Calculated density of states near the Fermi level and work function of films that contain titanium

In GPAW 26.7.0, with PBE, the density of states near the Fermi level and work function were calculated for 10 films that contain titanium, and the table reports the results.

```
crystal          crystal structure                    film  DOS within 0.2 eV of the Fermi level (states/eV per atom)  work function (eV)
Ti2SiGe3(100)                   C2                   4.3 Å                                                       0.79                4.43
TiAl4Cu(010)                  Amm2                   5.9 Å                                                       0.61                4.23
TiH2(101)                   I4/mmm                   7.6 Å                                                       0.57                4.12
TiAlAs(010)                   Fdd2                   8.9 Å                                                       0.82                3.80
TiTaAlC(11-20)                 R3m                   9.2 Å                                                       0.51                3.56
TiNi4W(100)                   C2/m                   3.9 Å                                                       1.36                4.82
TiTa2Si6(001)                 C222                  19.8 Å                                                       0.51                4.12
Zr2TiN3(110)                I4/mmm                   6.8 Å                                                       0.40                2.42
Zr2TiC3(001)                  Immm                   9.7 Å                                                       0.24                3.04
Ti2NbCu3(11-20)                  –  8 Å, Nb at the surface                                                       1.08                3.74
```

Taken over the whole table, a higher density of states near the Fermi level is mostly found together with a larger work function. An exception is TiAl4Cu(010) against Ti2NbCu3(11-20): TiAl4Cu(010) has the larger work function of the two (4.23 eV against 3.74 eV), yet its density of states near the Fermi level of 0.61 states/eV per atom is lower than that of Ti2NbCu3(11-20) (1.08 states/eV per atom).